Change in volume per atom and distance to the site's neighbours of point defects in crystals that contain germanium

Below are the change in volume per atom and distance to the site's neighbours of 9 point defects in crystals that contain germanium. All values were calculated with r2SCAN, using the unnamed code.

| crystal | crystal structure | defect | change in volume (%) | mean distance to neighbours (Å) |
|---|---|---|---|---|
| Pt2Ge | P31m | Bi-doped, cell of 54 atoms | 1.998 | 2.786 |
| Ge | diamond | Te-doped, cell of 32 atoms | 3.322 | 2.760 |
| SiGe4Sn2Pb | Pm | 12.5% Bi | 1.198 | 2.759 |
| GeSn | Imm2 | 20% As | 2.147 | 2.695 |
| La3ScGe3 | P-6m2 | Zr-doped, cell of 28 atoms | -0.195 | 2.686 |
| ZnCu2GeSe4 | I-42m | In-doped, cell of 32 atoms | 2.620 | 2.621 |
| Zn3Ni3Ge2 | Pmm2 | 12.5% Si | -0.697 | 2.569 |
| GeSn3C2 | P3m1 | 25% N | 0.841 | 2.244 |
| Ge3C | Cm | 11.1% Al | -1.311 | 1.990 |

Highest value of distance to the site's neighbours: Bi-doped Pt2Ge, 2.786 Å. Lowest value: Ge3C with 11.1% Al, 1.990 Å. A larger change in volume per atom generally goes with a larger distance to the site's neighbours. Compare In-doped ZnCu2GeSe4 with SiGe4Sn2Pb with 12.5% Bi: the change in volume per atom is 2.620 % and 1.198 %, so In-doped ZnCu2GeSe4 has the larger change in volume per atom. The distance to the site's neighbours of In-doped ZnCu2GeSe4 (2.621 Å) is nevertheless smaller than that of SiGe4Sn2Pb with 12.5% Bi (2.759 Å).